# Volume per atom and density across crystals of space group P2_13

Using SevenNet-l3i5 as implemented in SevenNet 0.13.0, we obtain the volume per atom and density of 9 crystals of space group P2_13, shown in the table.

```
crystal  volume per atom (Å³)  density (g/cm³)
AlAg                     16.9            6.620
SnSeO                    17.5            6.753
NiAsSe                   16.8            6.985
CoSbS                    16.7            7.067
RuSi                     13.4            7.998
FeGe                     12.7            8.411
RhGe                     15.1            9.658
BeAu                     13.2           12.956
OsSi                     13.8           13.141
```

In most cases, the crystal with the higher density has the smaller volume per atom. The tendency does not hold for OsSi and FeGe. With a density of 13.141 g/cm³, OsSi exceeds FeGe (8.411 g/cm³) in this respect, but its volume per atom of 13.8 Å³ is larger than that of FeGe, which is 12.7 Å³. Although OsSi has the larger volume per atom, it is the denser of the two because its atoms are heavier on average, with a mean atomic mass of 109.2 u against 64.2 u for FeGe. Since density is the mean atomic mass divided by the volume per atom, this difference in mass accounts for the result. Of all crystals listed, SnSeO shows the largest volume per atom, at 17.5 Å³, while FeGe shows the smallest, at 12.7 Å³.